### Poisson's ratio, volume per atom, Debye temperature and longitudinal speed of sound for crystals that contain carbon

The table below lists the Poisson's ratio, volume per atom, Debye temperature and longitudinal speed of sound of 11 crystals that contain carbon, calculated at the SevenNet-0 level with SevenNet 0.13.0.

```
crystal            Poisson's ratio  volume per atom (Å³)  elastic Debye temperature (K)  longitudinal speed of sound (km/s)
Hf4WC5 (R-3m)               0.3026                12.069                         442.20                                 5.7
Hf5AlSiC3 (R3m)             0.3064                15.559                         346.81                                 4.9
TaNb5C6 (P-62m)             0.3682                11.376                         469.41                                 6.9
Si5Sn2C (Cmm2)              0.3291                20.465                         339.20                                 5.5
Nb2GeC (R-3m)               0.3684                14.678                         362.87                                 5.8
Hf2TiSi3C6 (P31m)           0.3450                12.443                         471.41                                 6.7
SiCO4 (P2_1)                0.1855                11.090                         597.62                                 6.5
CrW3C2N2 (Fmm2)             0.3851                10.095                         374.87                                 5.6
ZrSiC2 (Cm)                 0.3631                13.290                         481.74                                 7.3
NbSi7C8 (Cm)                0.2822                10.923                         778.62                                 9.5
GeC7 (P-43m)                0.1713                 6.755                        1142.34                                10.5
```

Si5Sn2C shows the largest volume per atom in the table, at 20.465 Å³, whilst GeC7 shows the smallest, at 6.755 Å³. A larger volume per atom tends to go with a lower Debye temperature, although not in every case. ZrSiC2 and CrW3C2N2 are an exception: the volume per atom of ZrSiC2 is larger (13.290 Å³ against 10.095 Å³), but its Debye temperature of 481.74 K is higher than that of CrW3C2N2 (374.87 K).